Crystals of space group P3m1 that contain arsenic: density and mean nearest-neighbour distance

Here we turn to 12 crystals of space group P3m1 that contain arsenic. Their density and mean nearest-neighbour distance, as calculated with optB86b-vdW in VASP, are listed in the table that follows. The mean atomic mass in the table is not a result of the calculations but follows directly from the formula.

```
crystal,density (g/cm³),mean nearest-neighbour distance (Å),mean atomic mass (u)
WAsBr,9.323,2.6065,112.9
Ga2In4Sb5As,5.490,2.7107,106.9
GaIn2Sb2As,5.469,2.6747,103.0
In6SbAs3P2,5.239,2.6330,91.4
AlInSbAs,4.796,2.5768,84.6
Cd2AsCl,4.722,2.6296,83.8
AlIn2As3,4.944,2.5591,80.2
Ga6SbAs3P2,4.923,2.4423,68.9
GaIn2AsN2,6.173,2.1440,67.0
Ga3AlAs4,4.786,2.4686,67.0
B3SbAs2,5.474,2.1050,50.7
Al6SbAs3P2,3.381,2.4468,47.5
```

In the table, Ga2In4Sb5As has the largest mean nearest-neighbour distance and B3SbAs2 the smallest, with values of 2.7107 Å and 2.1050 Å respectively. We can see a general tendency here: where the mean nearest-neighbour distance is larger, the mean atomic mass is mostly higher as well. Looking closely, GaIn2Sb2As and WAsBr do not fit the pattern. The mean nearest-neighbour distance is 2.6747 Å for GaIn2Sb2As and 2.6065 Å for WAsBr, while the mean atomic mass is 103.0 u for GaIn2Sb2As and 112.9 u for WAsBr, so the mean atomic mass of GaIn2Sb2As is lower.